Computed lattice parameter a and band gap in crystals of space group P-31m

All lattice parameter a and band gap values in the following table come from PBE calculations in CP2K. The table covers 7 crystals of space group P-31m.

| crystal | a (Å) | band gap (eV) |
|---|---|---|
| SrAs2O6 | 4.99 | 2.872 |
| CaSb2O6 | 5.40 | 2.149 |
| ScGa2In3Cu6O12 | 5.61 | 0.385 |
| Nb6C5N | 5.38 | 0.000 |
| CrP2O6 | 4.55 | 0.000 |
| Nb2N | 5.31 | 0.000 |
| Ta2N | 5.29 | 0.000 |

The band gap and lattice parameter a columns show no clear relation to each other. Of all entries, ScGa2In3Cu6O12 has the largest lattice parameter a, at 5.61 Å, and CrP2O6 the smallest, at 4.55 Å.